For 10 crystals of space group Pm-3m that contain oxygen, the table gives the shear modulus, volume per atom and density as obtained from r2SCAN calculations carried out with VASP 6.6.1.

| crystal | shear modulus (GPa) | volume per atom (Å³) | density (g/cm³) |
|---|---|---|---|
| Ca3SiO | 55.9 | 20.859 | 2.616 |
| Ca3GeO | 55.3 | 20.980 | 3.306 |
| Ca3SnO | 51.5 | 22.518 | 3.760 |
| Mg3ZnO4 | 121.0 | 9.387 | 4.473 |
| Mg3CuO4 | 115.9 | 9.211 | 4.517 |
| Sr3SnO | 39.9 | 27.363 | 4.825 |
| Ca3PbO | 49.7 | 22.862 | 4.989 |
| Sc3InO | 66.3 | 17.545 | 5.029 |
| VO | 166.1 | 9.877 | 5.627 |
| MgCd3O4 | 62.2 | 12.476 | 7.080 |

Of the crystals listed, VO has the highest shear modulus, 166.1 GPa, and Sr3SnO the lowest, 39.9 GPa. The volume per atom and the shear modulus run roughly against each other: a larger volume per atom usually comes with a lower shear modulus. An exception is found in VO and Mg3CuO4, where the crystal with the larger volume per atom, VO (9.877 Å³ against 9.211 Å³), has the higher shear modulus, 166.1 GPa against 115.9 GPa. Taking the 4 crystals that contain calcium as one group and the rest as another, the mean shear modulus comes to 53.1 GPa and 95.2 GPa.